Calculated elastic constant C11 and longitudinal speed of sound of crystals of two elements

Below you will find 18 crystals of two elements, together with their elastic constant C11 and longitudinal speed of sound. These numbers were calculated using the chgnet package and CHGNet 0.3.0. Bear in mind that the mean atomic mass needs no calculation of this kind, since it comes straight from the formula.

```
crystal    structure  mean atomic mass (u)  C11 (GPa)  longitudinal speed of sound (km/s)
GaSb     zinc blende                 95.74      41.63                                2.85
HfZn2    cubic Laves                103.08     107.36                                3.27
GeSe       rock salt                 75.80     118.67                                3.38
Ta3Mo         P4/mmm                159.70     229.91                                3.91
WSi2          P6_222                 80.00     177.76                                4.01
YMg        CsCl type                 56.61      51.53                                4.16
CaCu5         P6/mmm                 59.63     123.82                                4.42
InN         wurtzite                 64.41     142.81                                4.48
VRu        CsCl type                 76.01     217.64                                4.81
Cu2O           Pn-3m                 47.70     147.22                                4.86
NbAs          I4_1md                 83.91     218.48                                5.08
BAs      zinc blende                 42.87     125.97                                5.15
ScRu       CsCl type                 73.01     213.03                                5.28
Be5Pt          F-43m                 40.02     208.98                                5.41
CoGe       CsCl type                 65.78     250.76                                5.50
CrN        rock salt                 33.00     264.73                                6.04
Be5Pd          F-43m                 25.25     177.13                                6.20
MoO3          P4/nmm                 35.99     216.12                                6.33
```

The longitudinal speed of sound ranges from 2.85 km/s for GaSb up to 6.33 km/s for MoO3. There is a tendency here: the higher the mean atomic mass, the lower the longitudinal speed of sound. It does not hold for every pair. Compare NbAs with YMg. Although NbAs has the higher mean atomic mass of the two (83.91 u and 56.61 u), its longitudinal speed of sound of 5.08 km/s is higher than the 4.16 km/s of YMg. Compare GeSe with VRu. Their mean atomic mass is almost identical, at 75.80 u and 76.01 u, yet the longitudinal speed of sound is 3.38 km/s for GeSe and 4.81 km/s for VRu.